## Crystals of space group P-6m2: formation energy, density and mean nearest-neighbour distance

For 12 crystals of space group P-6m2 I have put together the formation energy, density and mean nearest-neighbour distance below. None of these numbers are measured. They come from PBEsol calculations run in VASP. Unlike the other columns, the mean atomic mass is simply worked out from the formula and is not a computed result.

```
crystal,formation energy (eV/atom),density (g/cm³),mean nearest-neighbour distance (Å),mean atomic mass (u)
LaAlSi,-0.6921,4.824,2.716,64.66
CrRu3N4,0.2052,9.355,2.034,51.40
Li2SnPbO4,-1.5004,5.864,2.113,50.47
SrAlGe,-0.4931,4.194,2.783,62.41
Cu2IN,0.7497,6.265,2.071,67.00
La2VMoN4,-1.0113,8.259,2.211,60.09
In6AgHg,0.0371,8.624,3.191,124.67
V4Ge3SnH4,-0.1951,6.978,2.070,45.37
NbWBr2N2,0.0225,8.488,2.367,77.43
Ca3HfAs2C,-0.4670,4.663,2.601,65.80
Cs2GeCS,0.3165,4.833,2.680,76.50
La2Cu2I,-0.6535,6.766,2.874,106.36
```

The mean nearest-neighbour distance ranges from 2.034 Å for CrRu3N4 up to 3.191 Å for In6AgHg. On the whole, the mean nearest-neighbour distance goes up with the mean atomic mass: where the mean atomic mass is higher, the mean nearest-neighbour distance is mostly larger too. An example that does not fit is NbWBr2N2, whose mean atomic mass of 77.43 u is higher than the 62.41 u of SrAlGe, while its mean nearest-neighbour distance, at 2.367 Å, is smaller than the 2.783 Å of SrAlGe. With a mean atomic mass of 67.00 u, Cu2IN is very close to Ca3HfAs2C at 65.80 u. Even so, the mean nearest-neighbour distance of Cu2IN is 2.071 Å, clearly apart from the 2.601 Å of Ca3HfAs2C.